**Density and formation energy for a set of crystals that contain sodium**

Below you will find 8 crystals that contain sodium with their density and formation energy, all of them computed with MACE-MPA-0 in MACE.

| crystal | structure | density (g/cm³) | formation energy (eV/atom) |
|---|---|---|---|
| NaLaHf2O6 | Imm2 | 7.60 | -3.44 |
| NaTiTa2O6 | Fm-3m | 6.93 | -2.44 |
| Na2Nb2Te3O3 | R3m | 5.11 | -1.32 |
| Na3TaNb2O9 | Amm2 | 4.95 | -2.64 |
| NaYO2 | R-3m | 4.19 | -2.92 |
| NaAlGe | P4/nmm | 3.25 | -0.21 |
| Na2SeO | P31m | 2.88 | -1.06 |
| Na3Li3Sb2 | P3m1 | 2.82 | -0.47 |

Of all the crystals here, NaLaHf2O6 has the highest density (7.60 g/cm³), while Na3Li3Sb2 has the lowest (2.82 g/cm³). The formation energy and the density mostly move in opposite directions here: when the formation energy is higher, the density tends to be lower. NaTiTa2O6 and NaYO2 go against this. The formation energy of NaTiTa2O6 is higher (-2.44 eV/atom against -2.92 eV/atom), but its density is higher than that of NaYO2 (6.93 g/cm³ against 4.19 g/cm³).